Crystals of space group I4/mmm: density of states near the Fermi level and formation energy

Each of the 12 crystals of space group I4/mmm in the table has its density of states near the Fermi level and formation energy listed, as calculated with r2SCAN in the unnamed code.

| crystal | DOS within 0.2 eV of the Fermi level (states/eV per atom) | formation energy (eV/atom) |
|---|---|---|
| NaZn2Ge2 | 0.19 | -0.1267 |
| LiAu2As2 | 0.21 | -0.0834 |
| Hf3CN2 | 0.23 | -1.6932 |
| AgAu3 | 0.26 | -0.0577 |
| Ag3Sn4 | 0.38 | 0.1487 |
| LaNi2P2 | 0.39 | -1.0566 |
| Zr2Au | 0.45 | -0.4622 |
| TiMo8 | 0.49 | -0.0857 |
| Al3Mo | 0.67 | -0.2922 |
| PaC2 | 0.76 | -0.4545 |
| V7Ir | 0.88 | -0.3120 |
| Nb5W2 | 0.93 | -0.0198 |

Sorting the crystals by formation energy leaves the densities of states near the Fermi level without a clear trend. For the formation energy, the two ends of the table are Hf3CN2 at -1.6932 eV/atom and Ag3Sn4 at 0.1487 eV/atom. A close match in formation energy does not mean a close density of states near the Fermi level: Zr2Au (-0.4622 eV/atom, 0.45 states/eV per atom) and PaC2 (-0.4545 eV/atom, 0.76 states/eV per atom) show this.